# Crystals that contain oxygen and their calculated band gaps

Calculations with SCAN+rVV10 in VASP have given us the band gaps of 16 crystals that contain oxygen, which are set out in the table below. The structures used here were relaxed beforehand with r2SCAN. The column for mean atomic mass is derived from the formulas alone and required no calculation. The calculations do not establish that all of these crystals can be made, and some of them are purely hypothetical.

```
crystal           mean atomic mass (u)  band gap (eV)
Lu2WMoO8 (Immm)                  63.14            0.0
SbO2 (C2/c)                      51.25            2.7
HfO2 (Pbca)                      70.16            4.8
TaVO5 (P-1)                      44.56            2.0
La3YTe4O4 (C2)                   90.00            0.0
La2O3 (P-3m1)                    65.16            4.2
GaCd2AuO4 (Aem2)                 69.44            0.0
CdCu2SiO4 (Ama2)                 41.45            0.0
ZrO2 (Pca2_1)                    41.07            4.4
V2O5 (C2/c)                      25.98            1.5
Ba2CuO3 (Immm)                   64.37            0.0
ZrO2 (P2_1/c)                    41.07            4.1
ZrO2 (I4_1/amd)                  41.07            4.5
NiCuO2 (R-3m)                    38.56            0.0
TaVBi2O8 (P2/c)                  64.82            2.9
Mo3PbO8 (Immm)                   51.92            0.0
```

The band gap of Ba2CuO3 and of TaVBi2O8 differs clearly (0.0 eV and 2.9 eV) even though their mean atomic mass is nearly identical (64.37 u and 64.82 u). No consistent trend links the band gap to the mean atomic mass across these crystals. Taking the mean band gap separately, we obtain 4.3 eV for the 3 crystals that contain zirconium and 1.4 eV for all others.